**Mean nearest-neighbour distance and density for a set of crystals of four elements**

The table lists the mean nearest-neighbour distance and density of 10 crystals of four elements. All values were calculated with PBEsol in VASP.

| crystal | mean nearest-neighbour distance (Å) | density (g/cm³) |
|---|---|---|
| Co2NiRhRu (Cm) | 2.4891 | 10.923 |
| AuSbAsI (R3m) | 2.8237 | 8.243 |
| Ce4MnFe3Si4 (P-4m2) | 2.5026 | 7.053 |
| InAuTeS (I2_12_12_1) | 2.5529 | 7.050 |
| AlGaInN3 (C2/m) | 2.1059 | 6.937 |
| Sr2NbSnO6 (P4/m) | 2.1319 | 5.951 |
| Al3Sb3As4P2 (Cm) | 2.4850 | 4.721 |
| NaTi2BiO6 (C2/m) | 1.9359 | 4.621 |
| MgWH2O5 (P-1) | 1.5458 | 4.535 |
| Mg3BeSeS3 (R3m) | 2.3298 | 2.518 |

At the top of the range in density stands Co2NiRhRu, with 10.923 g/cm³. At the bottom stands Mg3BeSeS3, with 2.518 g/cm³. In most cases, a larger mean nearest-neighbour distance goes with a higher density. The tendency fails for InAuTeS and Co2NiRhRu. Of the two, InAuTeS has the larger mean nearest-neighbour distance, with 2.5529 Å against 2.4891 Å. But the density of InAuTeS is lower: 7.050 g/cm³ against 10.923 g/cm³. The mean nearest-neighbour distance is almost equal for Co2NiRhRu (2.4891 Å) and Al3Sb3As4P2 (2.4850 Å). The density, however, is 10.923 g/cm³ for Co2NiRhRu and 4.721 g/cm³ for Al3Sb3As4P2.